Crystals that contain yttrium: calculated formation energy, maximum atomic spin moment and volume per atom

For 11 crystals that contain yttrium, the formation energy, maximum atomic spin moment and volume per atom were calculated with PBE, using VASP 6.6.1, and are summarised in the table. The mean atomic mass follows directly from the formula of each crystal and is not a calculated result.

| crystal | mean atomic mass (u) | formation energy (eV/atom) | max. spin moment of an atom (μB) | volume per atom (Å³) |
|---|---|---|---|---|
| YNi4As2 (P4_2/mnm) | 68 | -0.63 | 0.00 | 14.1 |
| LiYFe (Pnma) | 51 | 0.27 | 2.44 | 19.5 |
| YMn6Si4Ge2 (P6/mmm) | 52 | -0.41 | 1.99 | 13.8 |
| Y3Ni13B2 (P6/mmm) | 58 | -0.43 | 0.33 | 12.8 |
| Y4Ni13C4 (Cmmm) | 56 | -0.34 | 0.00 | 12.9 |
| YGa3Ni2 (P6/mmm) | 69 | -0.47 | 0.00 | 16.1 |
| YFeGe3 (Cmmm) | 73 | -0.43 | 0.00 | 18.6 |
| YAl3Ni (Pnma) | 46 | -0.60 | 0.00 | 17.6 |
| YFe6Co5W (Imm2) | 69 | -0.03 | 2.29 | 12.7 |
| Y2Mn12GaGe11 (P6mm) | 66 | -0.30 | 2.10 | 14.6 |
| YMnGa3 (P4/mmm) | 71 | -0.40 | 2.94 | 18.0 |

Among the 5 crystals that contain nickel, the maximum atomic spin moment averages 0.07 μB, against 1.96 μB among the others. A general tendency is seen: as the formation energy becomes higher, the maximum atomic spin moment mostly becomes larger too. One departure from this is found for Y4Ni13C4 compared with Y3Ni13B2. The formation energy is higher for Y4Ni13C4 (-0.34 eV/atom against -0.43 eV/atom), but the maximum atomic spin moment is smaller (0.00 μB against 0.33 μB). For YFe6Co5W, a higher formation energy is obtained than for YMnGa3 (-0.03 eV/atom against -0.40 eV/atom). Even so, the maximum atomic spin moment of YFe6Co5W (2.29 μB) is smaller than that of YMnGa3 (2.94 μB), so this pair runs counter to the tendency as well.